Here we have 10 point defects in crystals that contain iron. For each one the table gives the change in volume per atom and distance to the site's neighbours. These are calculated values, from MACE-MPA-0 runs in MACE.

| crystal | crystal structure | defect | change in volume (%) | mean distance to neighbours (Å) |
|---|---|---|---|---|
| FeCoB | Ima2 | 25% C | −1.6 | 2.1086 |
| Fe3Ge | P6_3/mmc | 16.7% Ni | −0.3 | 2.5736 |
| FeReAs | P-62m | Ge-doped, cell of 27 atoms | −0.2 | 2.3340 |
| CrFeRh2 | I4/mmm | 12.5% Ir | 0.0 | 2.6541 |
| Fe2Ni5 | Immm | 4% Co | 0.1 | 2.4997 |
| Fe3Ni5PdPt3 | Pmmm | 10% Cu | 0.4 | 2.6066 |
| FeCo2NiB2 | Cm | Al-doped, cell of 36 atoms | 0.4 | 2.5037 |
| FeSbO4 | Cmmm | F-doped, cell of 24 atoms | 1.3 | 2.1941 |
| Fe3N | P6_322 | S-doped, cell of 24 atoms | 3.1 | 2.1196 |
| Mn6FeCu | Pm-3 | 16.7% Hf | 12.8 | 2.7389 |

Look at the change in volume per atom and distance to the site's neighbours columns side by side. No clear trend appears in this set. In this set, Mn6FeCu with 16.7% Hf has the largest distance to the site's neighbours: 2.7389 Å. FeCoB with 25% C lies at the other end, with 2.1086 Å.